Calculations with MACE-MPA-0, performed in MACE, provide the volume per atom, shear modulus and Poisson's ratio of the 10 crystals of space group C2 that contain oxygen gathered in the following table.

| crystal | volume per atom (Å³) | shear modulus (GPa) | Poisson's ratio |
|---|---|---|---|
| SiC3O8 | 9.1 | 82.2 | 0.1146 |
| GeC3O8 | 9.4 | 66.8 | 0.1399 |
| SnC3O8 | 9.9 | 53.2 | 0.2268 |
| YAlSi2O7 | 11.3 | 72.5 | 0.2976 |
| FeCuP2O7 | 11.5 | 29.9 | 0.3495 |
| Lu2TaNbO8 | 12.1 | 70.4 | 0.3071 |
| CdSi2SnO7 | 12.4 | 60.4 | 0.3183 |
| MgGe2SnO7 | 12.6 | 49.2 | 0.3353 |
| MgZn3Cd2O6 | 13.8 | 31.0 | 0.3683 |
| WSi3O8 | 17.4 | 14.0 | 0.1279 |

At one end of the range stands WSi3O8, with a volume per atom of 17.4 Å³, and at the other SiC3O8, with 9.1 Å³. In most cases, a crystal with a larger volume per atom than another has a lower shear modulus.

An example of an exception is provided by Lu2TaNbO8 and SnC3O8. The volume per atom is larger for Lu2TaNbO8 (12.1 Å³) than for SnC3O8 (9.9 Å³), but the shear modulus is higher for Lu2TaNbO8, at 70.4 GPa against 53.2 GPa. The comparison of YAlSi2O7 with GeC3O8 gives a further case of this kind. With a volume per atom of 11.3 Å³, YAlSi2O7 lies above GeC3O8 at 9.4 Å³, and still its shear modulus (72.5 GPa) is higher than that of GeC3O8 (66.8 GPa). Averaged over the 3 crystals that contain carbon, the volume per atom is 9.5 Å³, while the remaining crystals average 13.0 Å³.